**Calculated maximum zone-centre phonon frequency without LO shift and volume per atom for crystals of space group P3m1**

The following 11 crystals of space group P3m1 were calculated with PBE in GPAW 26.7.0, and the table reports their maximum zone-centre phonon frequency without LO shift and volume per atom.

\begin{tabular}{lrr}
\hline
crystal & max. phonon at Γ, no LO shift (cm⁻¹) & volume per atom (Å³) \\
\hline
TaNbSi & 415 & 17.73 \\
AlGaInSb3 & 303 & 32.06 \\
NbMoCN & 683 & 10.68 \\
AlBSbAs & 575 & 21.06 \\
GaInBi2 & 167 & 36.54 \\
HgCdTe2 & 132 & 36.35 \\
HgSnAsN & 528 & 23.33 \\
CuAuCl2 & 283 & 22.49 \\
InAuTe2 & 160 & 34.80 \\
MgZn2CdO4 & 563 & 13.34 \\
LaAgSeO & 283 & 23.97 \\
\hline
\end{tabular}

Among the crystals listed, NbMoCN has the highest maximum zone-centre phonon frequency without LO shift, at 683 cm⁻¹, while HgCdTe2 has the lowest, at 132 cm⁻¹. The maximum zone-centre phonon frequencies without LO shift and volumes per atom broadly run against each other: where the maximum zone-centre phonon frequency without LO shift is higher, the volume per atom is mostly smaller. One departure concerns AlGaInSb3 and CuAuCl2. The maximum zone-centre phonon frequency without LO shift is 303 cm⁻¹ for AlGaInSb3 and 283 cm⁻¹ for CuAuCl2, while the volume per atom is 32.06 Å³ and 22.49 Å³ respectively, so the volume per atom of AlGaInSb3 is larger despite the higher maximum zone-centre phonon frequency without LO shift.